**Indium-doped crystals: computed distance to the site's neighbours, change in volume per atom and maximum gap near the Fermi level**

Using the unnamed code at the r2SCAN+rVV10 level, we obtain the distance to the site's neighbours, change in volume per atom and maximum gap near the Fermi level of 13 indium-doped crystals, listed in the table.

```
crystal      crystal structure                      defect  mean distance to neighbours (Å)  change in volume (%)  max. gap near the Fermi level (eV)
Bi2SeO2                 I4/mmm  In-doped, cell of 25 atoms                            2.256                 -1.21                               1.123
Pb3TeSeS                  P3m1  In-doped, cell of 24 atoms                            2.968                 -1.10                               0.210
Ti3PbO8                   Cmmm  In-doped, cell of 48 atoms                            2.136                 -0.32                               1.520
NiSnF6                     R-3  In-doped, cell of 32 atoms                            2.075                 -0.29                               2.680
PtS2                 CdI2 type  In-doped, cell of 27 atoms                            2.582                 -0.07                               0.668
Cu2ZnSnS4               Pmn2_1  In-doped, cell of 32 atoms                            2.463                 -0.02                               0.696
Sr2SnO4                   Cmce  In-doped, cell of 28 atoms                            2.110                  1.06                               3.562
Al3Ga4As5P2                R3m  In-doped, cell of 42 atoms                            2.580                  1.23                               1.233
PdS                     P4_2/m  In-doped, cell of 32 atoms                            2.568                  2.22                               0.241
ZnCd2Te3                  Imm2  In-doped, cell of 30 atoms                            2.930                  2.46                               0.996
TiO2                      Pnma  In-doped, cell of 24 atoms                            2.124                  4.07                               2.924
BeCd3Se2S2                Cmm2  In-doped, cell of 32 atoms                            2.621                  4.17                               1.427
Si3N4                     P31c  In-doped, cell of 28 atoms                            2.035                  4.89                               4.299
```

The distance to the site's neighbours is largest for In-doped Pb3TeSeS, at 2.968 Å, and smallest for In-doped Si3N4, at 2.035 Å. Sorting by maximum gap near the Fermi level, we find that the distance to the site's neighbours mostly falls as the maximum gap near the Fermi level rises. A case that does not fit is the comparison of In-doped BeCd3Se2S2 (maximum gap near the Fermi level 1.427 eV, distance to the site's neighbours 2.621 Å) with In-doped Cu2ZnSnS4 (maximum gap near the Fermi level 0.696 eV, distance to the site's neighbours 2.463 Å), where the larger maximum gap near the Fermi level is accompanied by a larger distance to the site's neighbours. Averaging over the 4 crystals that contain oxygen, we obtain a distance to the site's neighbours of 2.156 Å. The remaining crystals average 2.536 Å.